Minimum direct gap and maximum zone-centre phonon frequency without LO shift of crystals that contain barium

The table below lists the minimum direct gap and maximum zone-centre phonon frequency without LO shift of 10 crystals that contain barium, calculated with PBE+D3(BJ) in Quantum ESPRESSO. Unlike the other columns, the mean atomic mass was not calculated but taken from the formula.

| crystal | structure | minimum direct gap (eV) | mean atomic mass (u) | max. phonon at Γ, no LO shift (cm⁻¹) |
|---|---|---|---|---|
| BaSiN2 | R3m | 1.2 | 48.4 | 1026.3 |
| BaO2 | I4/mmm | 2.3 | 56.4 | 882.4 |
| BaBiS2F | P4/nmm | 0.9 | 85.9 | 361.2 |
| BaCl2 | P-62m | 4.6 | 69.4 | 219.4 |
| BaCl2 | Pnma | 5.1 | 69.4 | 202.2 |
| BaCl2 | fluorite | 5.7 | 69.4 | 163.7 |
| BaCl2 | CdI2 type | 5.1 | 69.4 | 153.3 |
| BaI2 | P-62m | 3.0 | 130.4 | 110.1 |
| BaI2 | Pnma | 3.3 | 130.4 | 108.8 |
| BaI2 | CdI2 type | 3.9 | 130.4 | 98.4 |

- As a rule, a higher maximum zone-centre phonon frequency without LO shift goes with a lower mean atomic mass in this table, with some exceptions.
- This does not hold for BaBiS2F and BaCl2 (fluorite). Although BaBiS2F has a higher maximum zone-centre phonon frequency without LO shift, 361.2 cm⁻¹ against 163.7 cm⁻¹, its mean atomic mass of 85.9 u is higher than the 69.4 u of BaCl2 (fluorite).
- Of all the crystals here, BaSiN2 has the highest maximum zone-centre phonon frequency without LO shift (1026.3 cm⁻¹), while BaI2 (CdI2 type) has the lowest (98.4 cm⁻¹).